### Computed maximum atomic spin moments across crystals that contain ruthenium

This section collects maximum atomic spin moments for 14 crystals that contain ruthenium. The values are results of MS2 calculations carried out with VASP 6.6.1. Structural relaxation had been done separately, with PBE, prior to the calculations reported here. The mean atomic mass listed in the table is not a calculated result. It follows directly from the chemical formula.

\begin{tabular}{lrr}
\hline
crystal & mean atomic mass (u) & max. spin moment of an atom (μB) \\
\hline
Sr2ZrRuO6 (C2/m) & 46.4 & 1.42 \\
Mn3RuO8 (Pm) & 32.8 & 2.71 \\
TiFe2RuO6 (R3) & 35.7 & 2.21 \\
HgRu3C (Pm-3m) & 103.2 & 0.60 \\
Hg3Ru9B2C (P-3m1) & 103.0 & 0.60 \\
Fe2RuBiO6 (R3) & 51.8 & 2.41 \\
Na4IrRuO6 (C2) & 40.1 & 1.52 \\
RuWCN (Pmm2) & 77.7 & 0.37 \\
Sr2RuSnO6 (I4/m) & 49.1 & 1.48 \\
CoNiRu2Si4 (Pm) & 54.0 & 0.57 \\
HgRu3B (Pm-3m) & 102.9 & 0.56 \\
ScFe2RuO6 (R3) & 35.4 & 1.04 \\
Na2RuO3 (C2/m) & 32.5 & 1.46 \\
Sr2ZrRuO6 (I4/m) & 46.4 & 1.42 \\
\hline
\end{tabular}

There is a general tendency for the maximum atomic spin moment to be smaller in crystals whose mean atomic mass is higher. Against this trend, Fe2RuBiO6 has a higher mean atomic mass than ScFe2RuO6 (51.8 u versus 35.4 u), and still the maximum atomic spin moment of Fe2RuBiO6 is larger: 2.41 μB against 1.04 μB. The maximum atomic spin moment ranges from 0.37 μB for RuWCN to 2.71 μB for Mn3RuO8. Mn3RuO8 and Na2RuO3 have nearly the same mean atomic mass (32.8 u and 32.5 u), but their maximum atomic spin moment differs clearly: 2.71 μB against 1.46 μB.